Below you'll find band gaps of 15 crystals that contain sulfur, as calculated with HSE06 in the unnamed code. Unlike the other columns, the mean atomic mass follows from the formula alone.

```
crystal     structure  mean atomic mass (u)  band gap (eV)
Tl3AsS4          Pnma                102.04           2.26
SnS              Aem2                 75.38           2.41
SnS         rock salt                 75.38           0.45
NaTlS2          P-4m2                 72.87           1.70
CdS             Fm-3m                 72.23           1.24
CdS          wurtzite                 72.23           2.19
BaZrS3           Pnma                 64.95           1.79
CuInS2   chalcopyrite                 60.62           1.30
Sr2SO          P4/mmm                 55.82           3.41
GeS2            I-42d                 45.58           3.78
ZnS2           pyrite                 43.17           2.49
CaS         rock salt                 36.07           3.41
CaS         CsCl type                 36.07           2.25
MgS          wurtzite                 28.18           4.54
Na2S     antifluorite                 26.01           3.51
```

Mostly, the crystals with a larger band gap show a lower mean atomic mass. An exception shows up with SnS (Aem2), whose band gap of 2.41 eV is larger than that of CuInS2 (1.30 eV). Its mean atomic mass, 75.38 u, is nonetheless higher than the 60.62 u of CuInS2. Of all entries, MgS shows the largest band gap, 4.54 eV, and SnS (rock salt) the smallest, 0.45 eV.